## Crystals of space group C2/m that contain selenium, calculated volumes per atom

Using GPAW 26.7.0 with PBEsol, we computed the volumes per atom of 14 crystals of space group C2/m that contain selenium. The table gives the values. The mean atomic mass in the table was taken from the formula, not calculated.

```
crystal       mean atomic mass (u)  volume per atom (Å³)
Sb4Te3Se3                      111                 28.71
Sb2As2Te3Se3                   101                 27.60
Ge3Bi2Te3Se3                   114                 27.47
NaTlSb2Se4                      98                 26.42
Sn4TeSeS2                       93                 25.91
Cd2Pb3Se5                      124                 25.86
Sn6TeSe2S3                      91                 25.55
PtSn3Se4S4                      83                 24.11
Ge5TeSe4                        81                 22.23
Ge4TeSe2S                       76                 21.82
Ti3SiSe8                        67                 20.59
LiPSe2                          49                 19.71
FeSe4                           74                 19.33
Ti2FeSe2S2                      53                 15.66
```

Of the crystals in the table, Sb4Te3Se3 had the largest volume per atom (28.71 Å³) and Ti2FeSe2S2 the smallest volume per atom (15.66 Å³). There was a general trend in the table for the volume per atom to be larger when the mean atomic mass was higher. Comparing Cd2Pb3Se5 with Sb2As2Te3Se3 gave an exception. Cd2Pb3Se5 had a higher mean atomic mass, 124 u against 101 u, and still a volume per atom that was smaller, 25.86 Å³ against 27.60 Å³.